Below are 6 crystals with the wurtzite structure. Their lattice parameter c and minimum direct gap come from calculations with PBEsol+D3(BJ), run in Quantum ESPRESSO. One column needs no calculation at all. The mean atomic mass comes straight from the chemical formula.

<table>
<tr><th>crystal</th><th>c (Å)</th><th>minimum direct gap (eV)</th><th>mean atomic mass (u)</th></tr>
<tr><td>BN</td><td>4.191</td><td>8.26</td><td>12.4</td></tr>
<tr><td>CuH</td><td>4.431</td><td>1.34</td><td>32.3</td></tr>
<tr><td>AlN</td><td>4.956</td><td>4.22</td><td>20.5</td></tr>
<tr><td>AgH</td><td>4.971</td><td>1.88</td><td>54.4</td></tr>
<tr><td>BP</td><td>5.239</td><td>2.70</td><td>20.9</td></tr>
<tr><td>BAs</td><td>5.527</td><td>2.25</td><td>42.9</td></tr>
</table>

Sorting the rows by minimum direct gap reveals a pattern. Crystals whose minimum direct gap is larger tend to have a mean atomic mass that is lower, though not in every case. Not every pair fits. Compare AgH (minimum direct gap 1.88 eV, mean atomic mass 54.4 u) with CuH (minimum direct gap 1.34 eV, mean atomic mass 32.3 u). The minimum direct gap is larger for AgH, and yet the mean atomic mass is higher. In BN 8.26 eV, BP 2.70 eV, BAs 2.25 eV, a single element is swapped for the next member of its group. With each swap the minimum direct gap goes down. The minimum direct gap is largest for BN (8.26 eV) and smallest for CuH (1.34 eV).